Density and mean nearest-neighbour distance for a set of crystals of space group P6_3/mmc

Below are 15 crystals of space group P6_3/mmc. Their density and mean nearest-neighbour distance were calculated using PET-MAD-S 1.6 as implemented in UPET. The mean atomic mass follows from the formula alone and needs no calculation.

```
crystal  density (g/cm³)  mean nearest-neighbour distance (Å)  mean atomic mass (u)
Mg3Ir                6.0                                2.655                 66.28
Ta2GaC              13.0                                2.334                110.91
PtIr3               22.0                                2.731                192.94
Ta2InC              13.1                                2.395                122.18
AlAgS2               4.2                                2.378                 49.74
Ti2GaC               5.4                                2.288                 44.37
ZnO                  6.0                                1.978                 40.69
CaH2                 2.1                                2.305                 14.03
Ti4AlN3              4.8                                2.180                 32.56
Nb4SiC3              7.2                                2.277                 54.47
TaGe                 9.8                                2.534                126.79
TaPbS2               8.5                                2.595                113.07
RbZnBr3              4.3                                2.836                 78.11
Pt                  21.0                                2.769                195.08
Nb3AlC2              6.7                                2.300                 54.95
```

- RbZnBr3 has the largest mean nearest-neighbour distance in the table (2.836 Å), and ZnO the smallest mean nearest-neighbour distance (1.978 Å).
- In most cases a crystal with a larger mean nearest-neighbour distance also has a higher mean atomic mass.
- Compare RbZnBr3 and TaGe: 2.836 Å against 2.534 Å for the mean nearest-neighbour distance, but 78.11 u against 126.79 u for the mean atomic mass, so the mean atomic mass of RbZnBr3 is lower despite its larger mean nearest-neighbour distance.